## Crystals of space group P2_1: calculated shear modulus, Debye temperature, minimum optical phonon frequency and bulk modulus

The table lists the shear modulus, Debye temperature, minimum optical phonon frequency and bulk modulus of 19 crystals of space group P2_1, calculated with PET-OMat-S in UPET.

```
crystal	shear modulus (GPa)	elastic Debye temperature (K)	min. optical phonon at Γ (cm⁻¹)	bulk modulus (GPa)
RbBiP2Se6	5	115.1	22.73	12.54
Pd2Sb2PI	25	215.7	44.27	78.15
Pd2Sb2PBr	24	219.4	43.97	81.35
MgAlPt2	47	268.4	74.80	144.37
IrRuSiGe	44	270.6	92.42	145.74
MnPtSiGe	54	315.0	84.79	124.62
Pd4Si3Ge	47	328.2	70.47	136.12
Mn2AlSb	42	330.1	92.79	109.29
FePtSi2	58	346.0	65.31	196.77
NiRuGe2	62	358.8	104.07	154.15
WSeO6	42	385.3	60.42	69.29
Al2NiPt	78	400.5	103.36	164.99
Ru2SiGe	78	408.1	122.16	178.61
WMoO6	52	415.6	58.35	63.34
CrCoGe2	74	424.0	110.20	140.10
GaFe2P	85	490.7	138.33	153.17
HfVO4	85	511.4	27.92	198.49
TiMnSi2	72	533.1	135.20	138.18
Mg2SiGeN4	96	743.0	183.40	156.44
```

Where the shear modulus is higher, the minimum optical phonon frequency is usually higher too, although the relation is not strict. HfVO4 and Mn2AlSb run against this trend. The shear modulus of HfVO4 is higher (85 GPa versus 42 GPa), while its minimum optical phonon frequency is lower (27.92 cm⁻¹ versus 92.79 cm⁻¹). Splitting the table, the 3 crystals that contain oxygen give a mean minimum optical phonon frequency of 48.90 cm⁻¹, while the others give 93.02 cm⁻¹. The minimum optical phonon frequency is highest for Mg2SiGeN4, at 183.40 cm⁻¹, and lowest for RbBiP2Se6, at 22.73 cm⁻¹.